## Mean nearest-neighbour distance, formation energy and density of crystals of space group I-4m2

The table below lists the mean nearest-neighbour distance, formation energy and density of 10 crystals of space group I-4m2, calculated with PBEsol in GPAW. We did not compute the mean atomic mass. It was obtained from the chemical formula.

```
crystal      mean nearest-neighbour distance (Å)  formation energy (eV/atom)  mean atomic mass (u)  density (g/cm³)
TiTaNb2C4                                  2.187                       -0.75                 57.83             8.95
ScGeSbTe4                                  2.919                       -0.35                107.11             6.07
ScPbSe2I                                   2.764                       -0.93                107.40             5.29
AlGa3In4As8                                2.516                       -0.26                 80.93             5.28
Cd3SeS2                                    2.542                       -0.61                 80.05             5.17
Ti4CN                                      2.060                       -1.05                 36.25             4.73
ScSnSe2I                                   2.735                       -0.89                 89.70             4.59
ScGeSe2I                                   2.666                       -0.80                 80.49             4.55
Si4SnC5                                    1.926                        0.02                 29.11             4.25
Al2InP3                                    2.402                       -0.45                 43.62             3.29
```

Of the crystals in the table, ScGeSbTe4 had the largest mean nearest-neighbour distance (2.919 Å) and Si4SnC5 the smallest mean nearest-neighbour distance (1.926 Å). In most cases, the crystals with the higher mean atomic mass also showed the larger mean nearest-neighbour distance. An exception to this was found in TiTaNb2C4 compared with Al2InP3: 57.83 u against 43.62 u for the mean atomic mass, which is higher for TiTaNb2C4, but 2.187 Å against 2.402 Å for the mean nearest-neighbour distance, which is smaller for TiTaNb2C4.